# Calculated maximum shift of a host atom, outward shift of the neighbours and defect formation energy of point defects in crystals that contain carbon

The table below lists the maximum shift of a host atom, outward shift of the neighbours and defect formation energy of 14 point defects in crystals that contain carbon, as calculated with PET-OMat-S+D3(BJ) in UPET.

\begin{tabular}{lrrrrr}
\hline
crystal & crystal structure & defect & max. shift of a host atom (Å) & mean outward shift of neighbours (Å) & defect formation energy (eV) \\
\hline
SiC & P6\_3mc & C vacancy (site 1 of 3), cell of 47 atoms & 0.066 & 0.06 & 3.09 \\
Si5SnC6 & P3m1 & C vacancy (site 4 of 6), cell of 47 atoms & 0.079 & 0.05 & 3.35 \\
GeSiC2 & P-4m2 & C vacancy, cell of 31 atoms & 0.087 & -0.01 & 2.96 \\
Y6AlGaC2 & Fm-3m & Ga-on-Y antisite, cell of 30 atoms & 0.161 & -0.11 & 1.53 \\
Si3SnC4 & P3m1 & Sn vacancy, −1.5\% biaxial strain in the (0001) plane, cell of 31 atoms & 0.191 & -0.07 & 3.75 \\
Sr2Li2TeC & Pmn2\_1 & Li vacancy (11-fold site), cell of 23 atoms & 0.215 & 0.20 & 1.20 \\
Si4SnC5 & R3m & Sn-on-Si antisite (site 1 of 4), cell of 40 atoms & 0.257 & 0.18 & 2.50 \\
Na2Sr2CS & P-6 & Na vacancy (6-fold site), cell of 35 atoms & 0.283 & 0.00 & 0.36 \\
CaC2 & I4/mmm & Ca vacancy, cell of 47 atoms & 0.321 & 0.13 & 6.27 \\
Al2CS & R3m & Al vacancy (4-fold site), −2\% biaxial strain in the (0001) plane, cell of 27 atoms & 0.372 & 0.37 & 3.98 \\
Ga2CS & Cm & S-on-C antisite, +3.6\% biaxial strain in the (10-10) plane, cell of 32 atoms & 0.442 & 0.39 & -1.79 \\
Ge2CO2 & I-4m2 & Ge vacancy, cell of 24 atoms & 0.543 & 0.02 & 7.77 \\
Si3PbC4 & Pmm2 & Pb vacancy, cell of 31 atoms & 0.815 & -0.23 & 2.36 \\
LiH3CS3 & Pna2\_1 & H vacancy (site 3 of 3), cell of 63 atoms & 1.044 & 0.54 & 1.14 \\
\hline
\end{tabular}

The values of the defect formation energy and of the outward shift of the neighbours appear largely unrelated in the present selection. The highest defect formation energy in the table belongs to the Ge vacancy in Ge2CO2 (7.77 eV), the lowest to the S-on-C antisite in Ga2CS (-1.79 eV). The defects are neutral, and their energies refer to atoms exchanged with the pure elements.